**Calculated lattice parameter a and Young's modulus for crystals of space group P6_3/mmc that contain oxygen**

This section reports calculated lattice parameter a and Young's modulus for 8 crystals of space group P6_3/mmc that contain oxygen. All values come from PET-MAD-S 1.6 calculations carried out in UPET 0.3.1.

\begin{tabular}{lrr}
\hline
crystal & a (Å) & Young's modulus (GPa) \\
\hline
MgO & 3.484 & 181 \\
AlCuO2 & 2.853 & 238 \\
ScInO3 & 3.432 & 168 \\
CuScO2 & 3.216 & 140 \\
GaHgO2 & 2.994 & 104 \\
InCuO2 & 3.300 & 101 \\
GaInO3 & 3.320 & 223 \\
AlInO3 & 3.247 & 256 \\
\hline
\end{tabular}

The highest Young's modulus in the table belongs to AlInO3 (256 GPa). The lowest Young's modulus belongs to InCuO2 (101 GPa). In this table the lattice parameter a and the Young's modulus vary without any obvious connection to one another. Although the lattice parameter a of InCuO2 (3.300 Å) is close to that of GaInO3 (3.320 Å), their Young's moduli differ markedly: 101 GPa against 223 GPa.